# Table of volume per atom, bulk modulus and shear modulus for crystals that contain antimony

Scope: 14 crystals that contain antimony. Quantities: volume per atom, bulk modulus and shear modulus. Method: PET-OMat-S, run in UPET.

| crystal | structure | volume per atom (Å³) | bulk modulus (GPa) | shear modulus (GPa) |
|---|---|---|---|---|
| TaNbSb2As2 | Cm | 20.8 | 105 | 67.3 |
| Zr2Si3Sb | C2/m | 18.6 | 108 | 53.9 |
| Pt4BiSb7 | R3 | 23.8 | 101 | 48.2 |
| Y2Pt2BiSb | R3m | 24.8 | 94 | 47.0 |
| Mn2FeCuSb2 | R3m | 17.7 | 90 | 40.0 |
| Ga5InSb2AsP3 | Pm | 25.1 | 57 | 35.6 |
| Ga3BSbP3 | P3m1 | 20.2 | 74 | 35.3 |
| Al2SbAs | Pca2_1 | 26.6 | 57 | 32.4 |
| Al2GaSb2As | Imm2 | 27.9 | 51 | 31.0 |
| ZnNiSb2 | P-3m1 | 20.2 | 72 | 28.8 |
| Ca3Ag2AuSb2P | Pm | 23.4 | 55 | 26.7 |
| Ga4SbN3 | P6_3mc | 15.6 | 93 | 24.8 |
| SrCaMg4Sb4 | P2/m | 29.8 | 38 | 24.6 |
| CdSb2 | Pna2_1 | 37.5 | 30 | 14.3 |

Of all entries, TaNbSb2As2 has the highest shear modulus (67.3 GPa). The lowest belongs to CdSb2 (14.3 GPa). The shear modulus and the bulk modulus tend to rise together. Where the shear modulus is higher, the bulk modulus is mostly higher. The tendency does not hold for Ga5InSb2AsP3 and Ga4SbN3. Although Ga5InSb2AsP3 has the higher shear modulus, 35.6 GPa against 24.8 GPa, its bulk modulus of 57 GPa is lower than the 93 GPa of Ga4SbN3. The shear modulus of Ga4SbN3, 24.8 GPa, is close to that of SrCaMg4Sb4, 24.6 GPa. Their bulk moduli differ clearly: 93 GPa against 38 GPa.